The elastic constant C12 and density of 7 crystals that contain antimony were obtained from PBE calculations run in GPAW 26.7.0, and the results are tabulated here.

```json
[
  {"crystal": "Ca3SbN", "structure": "Pm-3m", "C12 (GPa)": 25.4, "density (g/cm³)": 3.67},
  {"crystal": "In4SbAs3", "structure": "P-43m", "C12 (GPa)": 35.8, "density (g/cm³)": 5.39},
  {"crystal": "Al4SbAs3", "structure": "P-43m", "C12 (GPa)": 45.0, "density (g/cm³)": 3.75},
  {"crystal": "Al3SbAs2", "structure": "P3m1", "C12 (GPa)": 35.8, "density (g/cm³)": 3.80},
  {"crystal": "Li3SbTe4", "structure": "P-43m", "C12 (GPa)": 2.4, "density (g/cm³)": 3.40},
  {"crystal": "LiPd2Sb", "structure": "Heusler", "C12 (GPa)": 98.8, "density (g/cm³)": 8.76},
  {"crystal": "CaMg2Sb2", "structure": "P-3m1", "C12 (GPa)": 27.5, "density (g/cm³)": 3.84}
]
```

The highest elastic constant C12 in the table, 98.8 GPa, was found for LiPd2Sb. The lowest, 2.4 GPa, was found for Li3SbTe4. Where the density was higher, the elastic constant C12 was usually higher too. CaMg2Sb2 and Al4SbAs3 went against this. With a density of 3.84 g/cm³, CaMg2Sb2 exceeded Al4SbAs3, at 3.75 g/cm³, yet the elastic constant C12 of CaMg2Sb2 was 27.5 GPa and thus lower than the 45.0 GPa of Al4SbAs3.